On the Fermi velocity and density of states near the Fermi level of crystals of space group R-3m

The following table lists 14 crystals of space group R-3m together with their Fermi velocity and density of states near the Fermi level, values that were obtained from PW91 calculations carried out in SIESTA 5.4.2. Before these calculations were carried out, the crystal structures had been relaxed with a different method, PBEsol. The mean atomic mass listed in the table is not a result of the calculations but follows directly from the chemical formula.

<table>
<tr><th>crystal</th><th>mean atomic mass (u)</th><th>mean Fermi velocity (×10⁵ m/s)</th><th>DOS within 0.2 eV of the Fermi level (states/eV per atom)</th></tr>
<tr><td>Ti2CN</td><td>30.44</td><td>6.145</td><td>0.323</td></tr>
<tr><td>FeNi</td><td>57.27</td><td>3.724</td><td>0.819</td></tr>
<tr><td>AlMo</td><td>61.47</td><td>5.867</td><td>0.644</td></tr>
<tr><td>TaCrC2</td><td>64.24</td><td>4.331</td><td>0.428</td></tr>
<tr><td>CoPtO2</td><td>71.50</td><td>6.149</td><td>0.172</td></tr>
<tr><td>NiMo</td><td>77.32</td><td>4.198</td><td>1.218</td></tr>
<tr><td>CuMo</td><td>79.75</td><td>5.919</td><td>0.713</td></tr>
<tr><td>NiRu</td><td>79.88</td><td>3.748</td><td>1.297</td></tr>
<tr><td>CoRh</td><td>80.92</td><td>3.645</td><td>1.460</td></tr>
<tr><td>NiPd</td><td>82.56</td><td>2.948</td><td>1.537</td></tr>
<tr><td>In2SbP</td><td>95.59</td><td>8.131</td><td>0.458</td></tr>
<tr><td>AgMo</td><td>101.91</td><td>6.110</td><td>0.740</td></tr>
<tr><td>NiPt</td><td>126.89</td><td>3.375</td><td>1.442</td></tr>
<tr><td>PtTe</td><td>161.34</td><td>8.158</td><td>0.465</td></tr>
</table>

The highest Fermi velocity in the table is found for PtTe, namely 8.158 ×10⁵ m/s, and the lowest for NiPd, namely 2.948 ×10⁵ m/s. On the whole, crystals with a higher Fermi velocity tend to have a lower density of states near the Fermi level, although the tendency is not without exceptions. An exception can be seen in AgMo compared with TaCrC2, since AgMo has a higher Fermi velocity (6.110 ×10⁵ m/s as opposed to 4.331 ×10⁵ m/s) but a higher density of states near the Fermi level (0.740 states/eV per atom as opposed to 0.428 states/eV per atom). Although the Fermi velocity of CoPtO2 (6.149 ×10⁵ m/s) is almost identical to that of AgMo (6.110 ×10⁵ m/s), the two differ markedly in density of states near the Fermi level, with 0.172 states/eV per atom against 0.740 states/eV per atom.